For 13 crystals of four elements, we calculated the minimum direct gaps with LDA in GPAW, and the results are listed in the table. Before these calculations, the structures had been relaxed with HSE06, which is not the method used for the values here. Unlike the other columns, the mean atomic mass needs no calculation, since the formula alone fixes it.

```
crystal	minimum direct gap (eV)	mean atomic mass (u)
Y2CdSiO6 (R-3)	3.958	41.4
BaNbNO2 (P4mm)	1.708	55.2
ScTaPb2O6 (Fm-3m)	2.474	73.6
ScTaSn2O6 (Fm-3m)	1.814	55.9
HfZn2SiO6 (R3)	3.411	43.3
CdCu2SiTe4 (Ama2)	0.167	97.2
Y3Si5N9O (Pbcm)	2.871	30.5
Mg2GeSnO6 (C2/m)	2.461	33.6
Ba2TaBiO6 (C2/m)	2.436	76.1
CsRbPb2Br6 (P4/mmm)	1.504	111.2
HfGeN2O (Cc)	3.358	59.0
Ba4BiPO (I4mm)	0.477	115.0
SrNbNO2 (P4mm)	1.926	45.3
```

If we sort the table by minimum direct gap, Y2CdSiO6 comes out on top with 3.958 eV and CdCu2SiTe4 at the bottom with 0.167 eV. A larger minimum direct gap usually goes with a lower mean atomic mass in this table. This is a tendency, and it has exceptions.

ScTaPb2O6 and BaNbNO2 run against this: ScTaPb2O6 has the larger minimum direct gap (2.474 eV against 1.708 eV), yet its mean atomic mass is higher (73.6 u against 55.2 u). HfGeN2O and Mg2GeSnO6 form another exception. HfGeN2O has the larger minimum direct gap (3.358 eV against 2.461 eV), yet its mean atomic mass is higher, with 59.0 u compared with 33.6 u for Mg2GeSnO6. A similar minimum direct gap does not mean a similar mean atomic mass. For ScTaPb2O6 the values are 2.474 eV and 73.6 u, for Mg2GeSnO6 they are 2.461 eV and 33.6 u.